Computed shear modulus, Debye temperature and elastic constant C13 of crystals that contain zinc

The shear modulus, Debye temperature and elastic constant C13 shown here for 12 crystals that contain zinc come from PBEsol calculations run in VASP 6.6.1.

```
crystal     structure  shear modulus (GPa)  elastic Debye temperature (K)  C13 (GPa)
ZrZn2Al        P4/mmm                 75.0                          446.9       71.0
ZrZn2Ga        P4/mmm                 74.1                          410.1       70.2
YZnAgP2          P3m1                 42.4                          340.1       58.4
Zn5TeSe2S2      I-4m2                 29.0                          283.5       54.0
Zn2CdTeS2        P3m1                 23.5                          250.3       39.5
ZnIn2S4         P-42m                 22.6                          266.2       34.3
CaZn3O4         I-42m                 29.0                          352.0      115.6
ZnSiO3            R32                 87.4                          655.7      119.2
MgZnSn2O6          R3                 64.3                          478.6       91.3
TiZnN2          I-42d                 57.9                          501.9      149.2
ZnCdO2       I4_1/amd                 54.2                          396.4      132.3
ZnBe3Se2S2        R3m                 48.0                          453.8       42.2
```

Elastic constant C13 ranges from 34.3 GPa for ZnIn2S4 to 149.2 GPa for TiZnN2. As a rule, a higher Debye temperature goes with a higher elastic constant C13 in this table, though not in every case. Not every pair follows this. For ZnBe3Se2S2, the Debye temperature is higher than for CaZn3O4 (453.8 K against 352.0 K), but the elastic constant C13 is lower (42.2 GPa against 115.6 GPa). Of the crystals in the table, 4 contain sulfur. Their mean elastic constant C13 is 42.5 GPa, while the remaining ones average 100.9 GPa.